The table lists the density and volume per atom of 20 crystals that contain germanium, calculated with LDA in SIESTA. Unlike the calculated properties, the mean atomic mass requires nothing beyond the formula.

```
crystal	mean atomic mass (u)	density (g/cm³)	volume per atom (Å³)
GeSn9 (R3m)	114.1	5.72	33.12
IrMoGe2 (P2_1)	108.4	12.21	14.73
Ge2Sn2Te3Se (Pm)	105.6	6.39	27.41
GeBiSbSe4 (I-4m2)	102.8	6.47	26.39
CrGeTe2 (Pnnm)	95.0	6.53	24.13
Pd8SiGe3 (Pmm2)	91.4	10.73	14.15
GaGeTe (R-3m)	90.0	5.53	27.02
Ge2Sn3C (P3m1)	85.6	5.93	23.94
Ni2Pd4Ge3 (Amm2)	84.6	10.43	13.46
Ge3SnSe4 (Cm)	81.6	5.85	23.16
GeAs (C2/m)	73.8	5.46	22.43
GeSn8C7 (P3m1)	69.1	6.70	17.13
Si3Ge3Sn2 (Pm)	67.4	4.65	24.08
CaCo2Ge2 (I4/mmm)	60.6	6.60	15.25
Si3Ge5 (P1)	55.9	4.74	19.61
LiCu2Ge (Heusler)	51.7	7.19	11.92
Co2Ni2Si3Ge (Pm)	49.0	7.00	11.64
Si7Ge (P-43m)	33.7	2.76	20.23
Sc2Ge2O7 (C2/m)	31.6	4.30	12.19
TiGeO4 (Cmmm)	30.7	5.20	9.82
```

With some exceptions, the crystals with larger volumes per atom are also those with higher mean atomic masses. The tendency does not hold for Si3Ge3Sn2 and IrMoGe2. The volume per atom of Si3Ge3Sn2, 24.08 Å³, is larger than that of IrMoGe2, 14.73 Å³, but its mean atomic mass, 67.4 u, is lower than the 108.4 u of IrMoGe2. The volume per atom is largest for GeSn9 (33.12 Å³) and smallest for TiGeO4 (9.82 Å³). Averaged over the 3 crystals that contain tellurium, the volume per atom is 26.19 Å³, compared with 18.43 Å³ for the rest.